### Calculated values of mean nearest-neighbour distance and density for crystals that contain barium

For 15 crystals that contain barium, the table gives the mean nearest-neighbour distance and density as we calculate them with MACE-MPA-0, using MACE 0.3.16. We add the mean atomic mass from the formula. It is not a result of the calculations.

```
crystal	structure	mean nearest-neighbour distance (Å)	density (g/cm³)	mean atomic mass (u)
BaBrCl	P4/nmm	3.1894	4.11	84
BaCd2P2	P-3m1	2.8108	5.38	85
BaPd2AsP	P4/mmm	2.7052	6.93	91
BaMnAsP	I4/mmm	2.6587	5.67	75
Ba3In2Te3O3	Imm2	2.5649	5.35	97
BaFe2P2	I4/mmm	2.4343	5.68	62
Ba2TaBiO6	Fm-3m	2.2567	7.66	76
Ba2CuO3	Immm	2.2203	6.10	64
Ba2ScSbO6	Fm-3m	2.2162	6.23	54
Ba2CaIrO6	Fm-3m	2.1937	6.62	60
BaSrZrVO6	F-43m	2.1727	5.62	46
BaTiO3	P6_3/mmc	2.1631	5.69	47
BaTe2O6	Cmcm	2.0442	5.76	54
BaNbAsO6	P312	1.9869	4.82	45
Ba4SiGe3O12	P1	1.9099	4.67	49
```

As a tendency, the table pairs a higher mean atomic mass with a larger mean nearest-neighbour distance. Ba3In2Te3O3 and BaBrCl go against this tendency: Ba3In2Te3O3 has the higher mean atomic mass (97 u against 84 u), yet its mean nearest-neighbour distance is smaller, 2.5649 Å against 3.1894 Å. BaBrCl has the largest mean nearest-neighbour distance in the table, 3.1894 Å, and Ba4SiGe3O12 has the smallest mean nearest-neighbour distance, 1.9099 Å.

These calculations leave open whether every crystal here can be made. Some of them exist only on paper.